Table of mean nearest-neighbour distance, density of states near the Fermi level and formation energy for crystals of space group Cmmm

Calculations with r2SCAN, performed in VASP 6.6.1, yield the mean nearest-neighbour distance, density of states near the Fermi level and formation energy of the 8 crystals of space group Cmmm listed below.

```
crystal     mean nearest-neighbour distance (Å)  DOS within 0.2 eV of the Fermi level (states/eV per atom)  formation energy (eV/atom)
Li3SbTe4                                   2.99                                                      0.208                     -0.5804
CuRuMo2                                    2.68                                                      0.656                      0.1650
Al3Rh5                                     2.56                                                      0.534                     -0.7970
In3Ni2Pd                                   2.66                                                      0.469                     -0.3203
GeSnSe4                                    2.59                                                      0.276                     -0.0620
AlAg                                       2.72                                                      0.250                      0.0379
Al4CoPtRu2                                 2.54                                                      0.347                     -0.8245
ZrSnS4                                     2.52                                                      0.044                     -1.0281
```

With respect to the formation energy, the extremes are CuRuMo2 at 0.1650 eV/atom and ZrSnS4 at -1.0281 eV/atom. The mean nearest-neighbour distance and the formation energy tend to rise together across the table. A counterexample is provided by Li3SbTe4 and CuRuMo2. The mean nearest-neighbour distance is 2.99 Å for Li3SbTe4 and 2.68 Å for CuRuMo2, so that of Li3SbTe4 is larger. The formation energy is -0.5804 eV/atom for Li3SbTe4 and 0.1650 eV/atom for CuRuMo2, so that of Li3SbTe4 is lower.